## Density of states near the Fermi level, surface energy and band gap of films that contain lead

The table below lists the density of states near the Fermi level, surface energy and band gap of 12 films that contain lead, calculated with PBEsol in VASP.

| crystal | crystal structure | film | DOS within 0.2 eV of the Fermi level (states/eV per atom) | surface energy (J/m²) | band gap (eV) |
|---|---|---|---|---|---|
| Lu2Pd2Pb(100) | P4/mbm | 3.8 Å | 0.649 | 1.36 | 0.0 |
| Si2Ge3Pb(010) | Imm2 | 18.4 Å | 0.173 | 1.05 | 0.0 |
| PtPb(10-10) | NiAs type | 3.7 Å | 0.583 | 0.81 | 0.0 |
| RhPb2(101) | I4/mcm | 6.6 Å | 0.554 | 0.72 | 0.0 |
| SiGe2Pb(11-20) | P3m1 | 4.1 Å | 0.636 | 0.63 | 0.0 |
| ZnPbPN(11-20) | P3m1 | 7.5 Å | 0.170 | 0.58 | 0.0 |
| AuRhPb4(100) | I422 | 10.4 Å | 0.550 | 0.52 | 0.0 |
| MgPb(001) | Pmma | 16.0 Å | 0.477 | 0.48 | 0.0 |
| Mg2Pb(111) | antifluorite | 15.9 Å | 0.084 | 0.45 | 0.0 |
| GaSn2Pb2(100) | P2/c | 18.3 Å | 0.411 | 0.45 | 0.0 |
| SnPb(11-20) | R-3m | 5.1 Å | 0.786 | 0.44 | 0.0 |
| SrPb(010) | Cmcm | 12.2 Å | 0.414 | 0.36 | 0.0 |

Lu2Pd2Pb(100) has the highest surface energy in the table, 1.36 J/m², and SrPb(010) the lowest, 0.36 J/m². In this table, the surface energy and the density of states near the Fermi level show no clear relation.